Calculated elastic constant C11, mean nearest-neighbour distance and Poisson's ratio of crystals that contain arsenic

For 8 crystals that contain arsenic, the elastic constant C11, mean nearest-neighbour distance and Poisson's ratio were calculated with MACE-MPA-0, using MACE. The results are given in the following table.

| crystal | C11 (GPa) | mean nearest-neighbour distance (Å) | Poisson's ratio |
|---|---|---|---|
| Al3InSbAs3 (R3m) | 99.2 | 2.5395 | 0.3207 |
| BaBiAsO6 (P312) | 177.6 | 2.0066 | 0.3188 |
| Al4Ga3As7 (R3m) | 131.8 | 2.4773 | 0.3032 |
| Ga4In4Sb3As5 (P3m1) | 79.0 | 2.6214 | 0.2961 |
| Ga3AlAs4 (P-43m) | 96.1 | 2.4783 | 0.2899 |
| AlGa5Sb3As3 (P3m1) | 90.4 | 2.5444 | 0.2827 |
| MgSiAs2 (R-3m) | 130.2 | 2.6022 | 0.2759 |
| LaAs (rock salt) | 145.5 | 3.1016 | 0.2196 |

In most cases, a larger mean nearest-neighbour distance was accompanied by a lower Poisson's ratio. This did not hold for Al3InSbAs3 and Al4Ga3As7. The mean nearest-neighbour distance of Al3InSbAs3, 2.5395 Å, exceeded that of Al4Ga3As7, 2.4773 Å, but the Poisson's ratio of Al3InSbAs3 was higher, at 0.3207 against 0.3032. Ga4In4Sb3As5 and AlGa5Sb3As3 also departed from the tendency: the mean nearest-neighbour distance of Ga4In4Sb3As5 was larger (2.6214 Å compared with 2.5444 Å), but its Poisson's ratio (0.2961) was higher than the Poisson's ratio of AlGa5Sb3As3 (0.2827).